Using SIESTA and the LDA method, we computed the maximum atomic spin moments for 11 crystals that contain vanadium, and the table gathers them in one place. The atomic positions and cell shapes come from an earlier relaxation with PBE+D3(BJ), a different method from the one used for the values themselves. One column is different in kind: the mean atomic mass is simply worked out from the formula of each crystal.

| crystal | structure | max. spin moment of an atom (μB) | mean atomic mass (u) |
|---|---|---|---|
| VAsCl | P3m1 | 0.001 | 53.8 |
| V3WS8 | Imm2 | 0.444 | 49.4 |
| VMoTe2SeS | P3m1 | 0.710 | 85.5 |
| V2TeSe3 | Pmn2_1 | 0.775 | 77.7 |
| V3ReSe4S4 | P-6m2 | 0.819 | 65.3 |
| ZrVSeS3 | P3m1 | 1.032 | 52.9 |
| VSbSe4 | P6_3/mmc | 1.150 | 81.4 |
| VSnSe4 | P-3m1 | 1.395 | 80.9 |
| V2Pt2Se7S | P3m1 | 1.471 | 89.7 |
| VSn2Se6 | P-3m1 | 1.513 | 84.7 |
| VMn3O8 | R-3m | 2.703 | 28.6 |

No crystal here exceeds VMn3O8 in maximum atomic spin moment, which reaches 2.703 μB, and none falls below VAsCl, at 0.001 μB. There is no evident pattern connecting the maximum atomic spin moment with the mean atomic mass among these crystals.